Below you'll find band gaps for 6 crystals of space group C2/m that contain magnesium. These are calculated values. I used FLEUR with WC. I didn't relax the structures with the method used here. They had been relaxed with PBEsol beforehand. The mean atomic mass isn't a calculated result. It follows from the formula.

```
crystal      band gap (eV)  mean atomic mass (u)
K2MgHfO4              3.72                  43.1
Mg3ZnO4               3.22                  25.3
CaMg2Hg3O6            2.09                  65.5
Ca2Mg4Te3S3           1.42                  54.7
SrCaMg4Sb4            0.81                  71.2
Li4Mg                 0.00                  10.4
```

I see no clear link between mean atomic mass and band gap in this table. For band gap, K2MgHfO4 is at the top with 3.72 eV. Li4Mg is at the bottom with 0.00 eV. I split the table. The 3 crystals that contain oxygen average 3.01 eV in band gap. The remaining ones average 0.74 eV.